The following table contains calculated values of the band gaps for 7 crystals of space group P-4m2. The calculations were carried out in the unnamed plane-wave code with HSEsol. The crystal structures had been relaxed with PBE before these calculations. The values of the mean atomic mass follow directly from the chemical formula and are not calculated results.

```
crystal	band gap (eV)	mean atomic mass (u)
HfTiO4	3.9	48.4
YTaO4	3.9	55.6
HfTiS4	1.0	59.1
LaTaO4	3.5	64.0
Ga2SbP	0.6	73.0
In2AsP	0.5	83.9
Y2NiPtSb2	0.2	112.5
```

For the 3 crystals that contain oxygen, the mean band gap is 3.8 eV. For the remaining crystals it is 0.6 eV. Crystals with a larger band gap mostly have a lower mean atomic mass. LaTaO4 and HfTiS4 run against this tendency. Although LaTaO4 has the larger band gap (3.5 eV, compared with 1.0 eV for HfTiS4), its mean atomic mass of 64.0 u is higher than the 59.1 u of HfTiS4.